We calculated the maximum atomic spin moments of 12 crystals that contain aluminium with PBEsol. The calculations were run in SIESTA, and the results are collected in the table below. Before these calculations, the structures had been relaxed with another method, PBE. The mean atomic mass needs no calculation of this kind, since it is fixed by the formula of each crystal.

| crystal | max. spin moment of an atom (μB) | mean atomic mass (u) |
|---|---|---|
| AlInCo2Cu2 (P-6m2) | 1.053 | 64 |
| AlFeNiAg (F-43m) | 2.856 | 62 |
| AlFeNiRu (F-43m) | 2.896 | 61 |
| AlFe2Co3 (P4/mmm) | 2.843 | 53 |
| AlCo (C2/m) | 0.336 | 43 |
| Al2CoNi (Imm2) | 0.003 | 43 |
| Al2CoNi (Cmcm) | 0.001 | 43 |
| Mn2AlP (P2_1) | 1.285 | 42 |
| Cr4AlCuS8 (F-43m) | 3.041 | 40 |
| Al3In2CuO8 (Cm) | 0.073 | 36 |
| Mn2AlAgO6 (P4/mmm) | 2.734 | 34 |
| TiAl5 (P-62m) | 1.326 | 30 |

No clear connection between the mean atomic mass and the maximum atomic spin moment can be seen in these data. Of the crystals listed, 3 contain iron. Their mean maximum atomic spin moment is 2.865 μB, while that of the others is 1.095 μB.